# A comparison of minimum optical phonon frequency, minimum direct gap and maximum zone-centre phonon frequency without LO shift across crystals of space group P2/m

Here we consider 15 crystals of space group P2/m and report their minimum optical phonon frequency, minimum direct gap and maximum zone-centre phonon frequency without LO shift, which were calculated at the PBEsol level with VASP 6.6.1.

```
crystal,min. optical phonon at Γ (cm⁻¹),minimum direct gap (eV),"max. phonon at Γ, no LO shift (cm⁻¹)"
LaScO3,-148,3.1,596.4
Sc2InBN4,-102,1.2,1534.1
YSc2AlN4,-89,0.2,685.8
Y2ScGaN4,-75,0.4,615.8
Cd4SiSnO8,23,0.7,762.4
Pb2SeS,33,0.2,208.1
MgGaSe2I,34,0.6,291.8
Y2AlInN4,35,1.5,624.4
Y2ScAlN4,49,0.2,637.5
BaCaMg4As4,85,1.1,303.9
Y2ScInN4,103,0.7,572.6
GaInB2N4,113,2.2,1724.8
PtSnO4,125,0.9,753.5
ScAl2GaN4,152,1.8,714.8
FeRuS4,183,1.0,479.5
```

The minimum optical phonon frequency does not follow the minimum direct gap in any recognizable way across these crystals. In the sequence Y2ScAlN4 49 cm⁻¹, Y2ScGaN4 -75 cm⁻¹, Y2ScInN4 103 cm⁻¹, where only one element changes down a group, the minimum optical phonon frequency rises at some steps and falls at others. In terms of minimum optical phonon frequency, the table spans from LaScO3, at -148 cm⁻¹, up to FeRuS4, at 183 cm⁻¹.

A negative entry in this table of phonon frequencies should be read as an imaginary frequency. Such a frequency indicates that the structure is not stable in this form.